**Calculated band gap and transverse speed of sound for crystals that contain rubidium**

This table collects calculated band gap and transverse speed of sound for 11 crystals that contain rubidium, obtained with PBE in VASP. The column for mean atomic mass follows from the formula of each crystal and does not depend on the calculations. Compared with measurements, band gaps from PBE are usually too small.

```
crystal                     band gap (eV)  transverse speed of sound (km/s)  mean atomic mass (u)
CsRbSnI6 (F-43m)                      0.2                             0.904                 122.1
Rb2WI6 (Fm-3m)                        0.0                             0.911                 124.0
Rb2WBr6 (Fm-3m)                       0.0                             1.024                  92.7
CsRbSnBr6 (F-43m)                     1.4                             1.037                  90.7
Rb2WCl6 (Fm-3m)                       0.0                             1.220                  63.1
Rb2HfCl6 (Fm-3m)                      4.2                             1.238                  62.5
RbKBr2 (P4/mmm)                       3.9                             1.396                  71.1
RbHgCl3 (cubic perovskite)            0.0                             1.495                  78.5
CsRbCl2 (R-3m)                        4.8                             1.522                  72.3
CsRbInAgCl6 (F-43m)                   1.0                             1.552                  65.4
RbVF3 (cubic perovskite)              1.7                             2.868                  38.7
```

Among these crystals, the transverse speed of sound is highest for RbVF3 (2.868 km/s) and lowest for CsRbSnI6 (0.904 km/s). As a tendency, the mean atomic mass decreases as the transverse speed of sound increases, so crystals with a higher transverse speed of sound mostly show a lower mean atomic mass. An exception is RbHgCl3, whose transverse speed of sound of 1.495 km/s is higher than that of Rb2WCl6 (1.220 km/s), while its mean atomic mass, 78.5 u, is higher than that of Rb2WCl6, 63.1 u. Another exception is found for CsRbCl2. With 1.522 km/s, its transverse speed of sound is higher than the 1.238 km/s of Rb2HfCl6, but its mean atomic mass (72.3 u) is higher than that of Rb2HfCl6 (62.5 u).